The table below lists the surface energy and mean nearest-neighbour distance of 9 films that contain niobium, all calculated with PET-OMAD-S in UPET.

```
crystal	crystal structure	film	surface energy (J/m²)	mean nearest-neighbour distance (Å)
NbIrSi(001)	Pnma	3.6 Å	2.598	2.45
TaNbP2(110)	Pmm2	5.9 Å	2.499	2.46
Ta3Nb(010)	Cmmm	7.1 Å	2.405	2.77
NbAs(100)	I4_1md	3.4 Å	2.016	2.52
TaNbC(11-20)	P3m1	4.7 Å	3.255	2.09
TaNbCN(11-20)	R3m	6.3 Å	2.963	2.09
HfNb2(11-20)	P-3m1	7.1 Å	1.844	2.77
Ta5Nb(100)	P2/m	11.4 Å	2.736	2.73
TiNbAl6(010)	C2/m	3.8 Å	1.933	2.63
```

If you plot the surface energy against the mean nearest-neighbour distance, most points follow a falling trend, so a larger mean nearest-neighbour distance usually means a lower surface energy. Not every pair follows the trend. Compare Ta3Nb(010) and TiNbAl6(010): the mean nearest-neighbour distance is 2.77 Å for Ta3Nb(010) and 2.63 Å for TiNbAl6(010), while the surface energy is 2.405 J/m² and 1.933 J/m², so here the surface energy is higher for the crystal whose mean nearest-neighbour distance is larger.